Calculations with rev-vdW-DF2 in VASP 6.6.1 gave the defect formation energy and outward shift of the neighbours shown here. The set covers 20 point defects in crystals that contain tellurium.

```
crystal      crystal structure                                                                  defect  defect formation energy (eV)  mean outward shift of neighbours (Å)
In2TeSe                   P3m1                              In vacancy (site 3 of 4), cell of 31 atoms                         1.829                                  -0.6
Ge4TeSe2S                   Pm                                            Te vacancy, cell of 31 atoms                         1.599                                  -0.6
W4Te3Se5                    Pm                        W-on-Te antisite (site 2 of 3), cell of 24 atoms                         4.907                                  -0.2
GeSb4Te7                 P-3m1                              Te vacancy (site 1 of 4), cell of 35 atoms                         1.538                                  -0.2
VMoTe4                   P-6m2                       V-on-Te antisite (next to 3 Mo), cell of 24 atoms                         3.115                                  -0.1
CrTeSe                    P3m1                                     Se-on-Te antisite, cell of 27 atoms                        -0.393                                  -0.1
GeSb2Te2S2                 R3m                                            Ge vacancy, cell of 27 atoms                         1.515                                  -0.1
WMoTe4                   P-6m2  Mo vacancy, −1.5% biaxial strain in the (0001) plane, cell of 23 atoms                         2.987                                  -0.1
Ge2Sb2Te5                P-3m1                             Te vacancy (next to 6 Ge), cell of 35 atoms                         2.206                                  -0.1
Mo2Te3Se                 P-3m1                       Se-on-Te antisite (site 1 of 3), cell of 36 atoms                        -0.607                                  -0.1
Mo4Te3Se3S2               P3m1                              Te vacancy (site 2 of 3), cell of 35 atoms                         1.913                                  -0.1
Mo4Te7Se                    Pm                              Mo vacancy (site 1 of 4), cell of 23 atoms                         2.928                                   0.0
Ge2SnTe2Se                P3m1                             Ge vacancy (next to 6 Te), cell of 23 atoms                         0.638                                   0.0
WMoTe3S                   P3m1                              Te vacancy (site 3 of 3), cell of 23 atoms                         2.619                                   0.0
MoTeS                     P3m1                              Mo vacancy (site 2 of 4), cell of 35 atoms                         3.765                                   0.0
W4TeSe7                   P3m1                               W vacancy (site 3 of 4), cell of 35 atoms                         4.726                                   0.0
WMo3Te6Se2                P3m1                              Mo vacancy (site 2 of 3), cell of 35 atoms                         3.722                                   0.0
WMoTe2S2                  P3m1               W-on-Mo antisite (next to 3 S and 3 Te), cell of 36 atoms                         0.412                                   0.0
Ni2SbTe2              P6_3/mmc                                            Te vacancy, cell of 29 atoms                         1.789                                   0.1
TiTe2                CdI2 type                                            Te vacancy, cell of 26 atoms                         2.341                                   0.3
```

Of all entries, the W-on-Te antisite in W4Te3Se5 shows the highest defect formation energy, 4.907 eV. At the other end is the Se-on-Te antisite in Mo2Te3Se, with -0.607 eV. Sorting by defect formation energy does not sort the outward shift of the neighbours in any clear way. Group 1: the 6 crystals that contain tungsten, mean defect formation energy 3.229 eV. Group 2: all others, mean defect formation energy 1.727 eV.

Neutral defects only. The reference for exchanged atoms is the pure elements.